MACE-MPA-0 calculations with MACE were performed for 13 crystals that contain lithium, and the resulting Debye temperature, density and shear modulus are given in the table.

```
crystal         structure  elastic Debye temperature (K)  density (g/cm³)  shear modulus (GPa)
Li2SnN2             P-3m1                         552.14              5.2                 68.8
Li2Ta2CdO7         I4/mmm                         446.91              6.8                 65.8
Li3GaMo2As2O14        P-1                         429.79              4.1                 36.3
Li2TmIn           Heusler                         271.92              6.3                 31.0
Li9SbAs2             Immm                         408.12              3.0                 28.5
Li2SeO4              Cmcm                         395.88              3.2                 23.3
Li4ZnGaAg2            R3m                         269.84              5.0                 20.7
LiCuH2               R-3m                         378.65              3.2                 18.9
LiCrAsI              P3m1                         210.52              4.8                 15.4
LiTaO3               Cmcm                         225.71              5.3                 14.3
Li2IBr             P4/mmm                         215.30              3.7                 13.4
Na2LiAgO2            C2/c                         233.23              3.5                 10.3
Na3LiO2              Ibam                         286.03              1.9                  8.7
```

A higher Debye temperature is generally accompanied by a higher shear modulus, although the trend is not strict. This tendency is not followed by Na3LiO2 and LiCrAsI. Although the Debye temperature of Na3LiO2 is higher (286.03 K against 210.52 K), its shear modulus of 8.7 GPa is lower than the 15.4 GPa of LiCrAsI.